Calculations with PET-OMat-S in UPET 0.3.1 gave the density, elastic constant C13 and elastic constant C33 shown here. The table contains 11 crystals of space group P4/mmm. Unlike the other columns, the mean atomic mass is fixed by the formula.

```
crystal    density (g/cm³)  C13 (GPa)  mean atomic mass (u)  C33 (GPa)
HfSiN2                 8.7        103                 58.65      367.6
La2NiGeO6              7.1        102                 50.51      303.9
GdYN2                  7.5         76                 68.54      297.7
AlIrMo2               11.3        186                102.78      261.9
MnNi6Pt5              14.6        161                115.21      231.8
NbAl                   5.9        106                 59.94      192.2
ZnAl3Ni4               6.6        141                 47.64      184.9
CaCuO2                 4.7         34                 33.91      182.0
Lu2Al8Co               5.4         42                 56.79      181.5
GaFe6Pt                9.9        127                 74.98      153.1
Ca6SbPN2               3.2         21                 42.12      131.6
```

- A higher elastic constant C13 tends to go with a higher density. The rule does not hold for every pair.
- Against the trend, the density of NbAl is lower than that of GdYN2, at 5.9 g/cm³ against 7.5 g/cm³. This holds although the elastic constant C13 of NbAl is higher, at 106 GPa against 76 GPa.
- Split the table by whether the crystals contain nickel. The 3 that do have a mean elastic constant C13 of 135 GPa. The others average 87 GPa.
- The largest value of the elastic constant C13 is 186 GPa, for AlIrMo2. The smallest is 21 GPa, for Ca6SbPN2.